Crystals of space group C2: calculated maximum zone-centre phonon frequency without LO shift, minimum optical phonon frequency and volume per atom

For each of 12 crystals of space group C2, the maximum zone-centre phonon frequency without LO shift, minimum optical phonon frequency and volume per atom were calculated using PBEsol as implemented in VASP, and the results are collected in the following table.

```
crystal	max. phonon at Γ, no LO shift (cm⁻¹)	min. optical phonon at Γ (cm⁻¹)	volume per atom (Å³)
CO2	1291.14	144.66	9.22
TiSi2O6	1092.96	75.18	14.75
Si2SnO6	1059.81	111.67	14.08
ZrSi3Ge2N8	939.32	114.65	10.96
Zr2HfO6	938.67	23.21	24.83
CaAlInTe2S2	456.02	43.18	29.99
Al2Ag2SeS3	430.83	26.23	21.45
Ta3Si5Ge	406.91	100.02	14.57
HfTiSe2S2	406.88	45.79	27.43
ZrHfSe2S2	376.33	42.49	30.10
Al2CdTe2Se2	354.38	51.72	28.56
TeSe5	205.37	60.46	25.37
```

There is a general tendency for the volume per atom to decrease as the minimum optical phonon frequency increases. A comparison of Al2CdTe2Se2 and Al2Ag2SeS3 runs against this tendency. Al2CdTe2Se2 has the higher minimum optical phonon frequency of the two (51.72 cm⁻¹ against 26.23 cm⁻¹), while its volume per atom (28.56 Å³) is larger than that of Al2Ag2SeS3 (21.45 Å³). Another such case involves CaAlInTe2S2 and Zr2HfO6. Here CaAlInTe2S2 has the higher minimum optical phonon frequency (43.18 cm⁻¹ versus 23.21 cm⁻¹), whereas its volume per atom (29.99 Å³) is larger than that of Zr2HfO6 (24.83 Å³).